For 13 crystals of space group I4/mmm, the mean nearest-neighbour distance and bulk modulus were calculated with PBEsol, using Quantum ESPRESSO, and the results are collected in the following table.

```
crystal   mean nearest-neighbour distance (Å)  bulk modulus (GPa)
Ca2BeN2                                  1.89                92.5
InAu2                                    2.82               117.4
Sc2InN3                                  2.21               201.0
CrN                                      2.03               274.2
SrAl4                                    2.78                57.2
Y2InN3                                   2.36               168.4
TlPd3                                    2.80               167.8
BaSrBi                                   3.43                21.9
BaMg2Si2                                 2.78                53.1
HfNi2Si2                                 2.37               191.4
MoSi2                                    2.59               220.3
Au3Pd5                                   2.79               195.7
Na2PtH4                                  1.89                25.1
```

The table offers no clear connection between the bulk modulus of a crystal and its mean nearest-neighbour distance.